We calculated the maximum atomic spin moment and volume per atom of 11 crystals of space group C2/m that contain oxygen using PBE+U as implemented in VASP 6.6.1. The table below collects the values. No calculation was needed for the mean atomic mass, which followed from each formula.

<table>
<tr><th>crystal</th><th>max. spin moment of an atom (μB)</th><th>volume per atom (Å³)</th><th>mean atomic mass (u)</th></tr>
<tr><td>KCr2Ir2O8</td><td>2.9</td><td>12.5</td><td>50.4</td></tr>
<tr><td>MnCr3Ag4O8</td><td>3.9</td><td>12.7</td><td>48.1</td></tr>
<tr><td>Mn3Fe4HgO12</td><td>4.2</td><td>10.7</td><td>39.0</td></tr>
<tr><td>MnCr2Cu3O6</td><td>4.1</td><td>11.7</td><td>37.1</td></tr>
<tr><td>V4Co3AgO12</td><td>2.6</td><td>10.3</td><td>34.0</td></tr>
<tr><td>VNi3AsO8</td><td>1.8</td><td>11.0</td><td>33.1</td></tr>
<tr><td>MnCr2Co2O8</td><td>3.1</td><td>10.7</td><td>31.1</td></tr>
<tr><td>Li3NbNi4O8</td><td>1.8</td><td>9.5</td><td>29.8</td></tr>
<tr><td>Li3VZn4O8</td><td>0.0</td><td>9.7</td><td>28.8</td></tr>
<tr><td>RbNa7Ni2O6</td><td>1.6</td><td>16.1</td><td>28.7</td></tr>
<tr><td>Na3LiCr2O6</td><td>2.1</td><td>10.4</td><td>23.0</td></tr>
</table>

No crystal in the table exceeded the maximum atomic spin moment of Mn3Fe4HgO12, which came to 4.2 μB, and none fell below the 0.0 μB of Li3VZn4O8. Where the mean atomic mass was higher, the maximum atomic spin moment was usually larger too. A counterexample came from KCr2Ir2O8 and MnCr2Cu3O6: with 50.4 u the mean atomic mass of KCr2Ir2O8 was higher than the 37.1 u of MnCr2Cu3O6, but its maximum atomic spin moment of 2.9 μB was smaller than 4.1 μB. Among the 4 crystals that contain manganese, the maximum atomic spin moment averaged 3.8 μB, against 1.8 μB among the rest.